### Calculated volume per atom, Poisson's ratio and maximum zone-centre phonon frequency without LO shift of crystals that contain tungsten

For 12 crystals that contain tungsten, the table lists the volume per atom, Poisson's ratio and maximum zone-centre phonon frequency without LO shift as computed with PET-OMat-S. I ran all calculations in UPET.

| crystal | structure | volume per atom (Å³) | Poisson's ratio | max. phonon at Γ, no LO shift (cm⁻¹) |
|---|---|---|---|---|
| Fe2WB4 | Immm | 8.3 | 0.2597 | 812 |
| NbCrW2N4 | P3m1 | 10.1 | 0.2599 | 645 |
| NbW3C2N2 | Pmm2 | 10.7 | 0.2261 | 715 |
| HfWN2 | P-3m1 | 11.0 | 0.2549 | 509 |
| TaNbWC3 | I4mm | 11.1 | 0.2686 | 642 |
| Co4Ni3W | P-4m2 | 11.4 | 0.2904 | 250 |
| ZrHf2WN4 | P2/m | 11.4 | 0.3222 | 556 |
| ZrFe2WO8 | Amm2 | 14.0 | 0.2753 | 899 |
| Hf2VMn4W | R-3m | 14.1 | 0.3258 | 266 |
| WSnO5 | Pm | 14.2 | 0.2705 | 842 |
| CuIrWMo | Pmm2 | 14.6 | 0.3327 | 235 |
| NbReW2 | P4mm | 16.4 | 0.2978 | 244 |

The Poisson's ratio ranges from 0.2261 for NbW3C2N2 to 0.3327 for CuIrWMo. Crystals with a larger volume per atom tend to have a higher Poisson's ratio as well. Compare WSnO5 and ZrHf2WN4. The volume per atom of WSnO5 is larger (14.2 Å³ against 11.4 Å³), but its Poisson's ratio is lower (0.2705 against 0.3222), contrary to the tendency.

Whether all of these crystals can actually be made is not addressed by the calculations, and some of them exist only on paper.